# Surface energy, electron affinity, mean nearest-neighbour distance and minimum direct gap for a set of films that contain cadmium

For 8 films that contain cadmium, the surface energy, electron affinity, mean nearest-neighbour distance and minimum direct gap were calculated with PBE using VASP and are given below.

```
crystal           crystal structure    film  surface energy (J/m²)  electron affinity (eV)  mean nearest-neighbour distance (Å)  minimum direct gap (eV)
ZnCd3Te2Se2(010)                 Cm  11.1 Å                  0.198                   4.161                                2.616                    1.263
ZnCd2SeS2(11-20)               P3m1   6.2 Å                  0.293                   4.082                                2.441                    1.752
CdSe(10-10)                wurtzite   3.8 Å                  0.199                   3.946                                2.610                    1.698
CdSb2(100)                   Pna2_1   5.7 Å                  0.192                   3.497                                2.820                    1.344
Zn4CdSeS4(11-20)                R3m   3.9 Å                  0.220                   3.486                                2.304                    2.625
CaCdF4(100)                    Pmmn   7.8 Å                  0.526                   3.272                                2.304                    3.784
BaCdSbF(100)                 P4/nmm   4.6 Å                  0.427                   3.016                                2.688                    0.676
CdPb3S4(11-20)                 R-3m   4.2 Å                  0.143                   2.973                                2.661                    2.107
```

Crystals with a larger mean nearest-neighbour distance tend to have a smaller minimum direct gap. An exception is formed by CdPb3S4(11-20) and CdSe(10-10): CdPb3S4(11-20) has the larger mean nearest-neighbour distance (2.661 Å against 2.610 Å), yet its minimum direct gap is larger (2.107 eV against 1.698 eV).